**Calculated maximum gap near the Fermi level and maximum atomic spin moment of point defects in crystals that contain oxygen**

The table lists the maximum gap near the Fermi level and maximum atomic spin moment of 11 point defects in crystals that contain oxygen. All values were calculated with WC in Quantum ESPRESSO 7.5. The crystal structures were relaxed beforehand with r2SCAN.

```
crystal,crystal structure,defect,max. gap near the Fermi level (eV),max. spin moment of an atom (μB)
CaCO3,R-3c,"Ca vacancy, cell of 39 atoms",5.0,0.1
Si3GeO8,C2,"Ga-doped, cell of 24 atoms",4.5,0.1
ZrHfO4,I4_1/a,"Y-doped, cell of 24 atoms",4.2,0.1
SrMoO4,I4_1/a,"Ta-doped, cell of 24 atoms",3.6,0.2
Sc3InO6,Cm,16.7% Zn,3.2,0.2
Zr3SiO8,P-43m,"Zr vacancy, cell of 47 atoms",3.2,0.5
LiGaO2,R-3m,"N-doped, cell of 28 atoms",2.7,0.5
WPbO4,P2_13,"Bi-doped, cell of 24 atoms",1.8,0.2
BSbO4,I4_1/amd,25% Mo,1.5,0.5
BaSrTi2O6,P4mm,4.17% N,1.3,0.4
BaZrO3,cubic perovskite,"As-doped, cell of 40 atoms",1.3,0.3
```

A larger maximum atomic spin moment usually means a smaller maximum gap near the Fermi level in this table. The link is a tendency, not an exact one. Compare the Zr vacancy in Zr3SiO8 with As-doped BaZrO3. The maximum atomic spin moment of the Zr vacancy in Zr3SiO8 is larger, 0.5 μB against 0.3 μB. But the maximum gap near the Fermi level of the Zr vacancy in Zr3SiO8 is larger, 3.2 eV against 1.3 eV.